In the table that follows, 8 crystals of space group Cm are listed together with their volume per atom, minimum direct gap and density, as calculated with PBEsol in Quantum ESPRESSO.

```
crystal     volume per atom (Å³)  minimum direct gap (eV)  density (g/cm³)
Hf2TiGeO8                   13.0                      3.1            6.450
MgZn3Cd2O6                  13.2                      0.4            5.689
GaInP2                      22.6                      1.0            4.532
Al2In2BAs5                  22.6                      0.3            4.909
Mg2SeS                      24.3                      2.8            2.731
Mg4TeS3                     24.9                      1.9            2.678
Mg4TeSeS2                   25.8                      1.9            2.961
Mg4TeSe2S                   26.8                      1.9            3.218
```

- The highest density in the table is found for Hf2TiGeO8 (6.450 g/cm³), and the lowest density for Mg4TeS3 (2.678 g/cm³).
- The density tends to be lower where the volume per atom is larger.
- Comparison of Mg4TeSe2S with Mg2SeS shows a departure from this pattern. The volume per atom of Mg4TeSe2S is larger (26.8 Å³ compared with 24.3 Å³), whereas its density is higher (3.218 g/cm³ compared with 2.731 g/cm³).
- That Mg4TeSe2S is denser than Mg2SeS, although its atoms occupy more volume, is due to the greater mass of its atoms. On average they weigh 52 u, as against 40 u in Mg2SeS.
- Of the crystals listed, 4 contain sulfur. Their mean density is 2.897 g/cm³, against 5.395 g/cm³ for the others.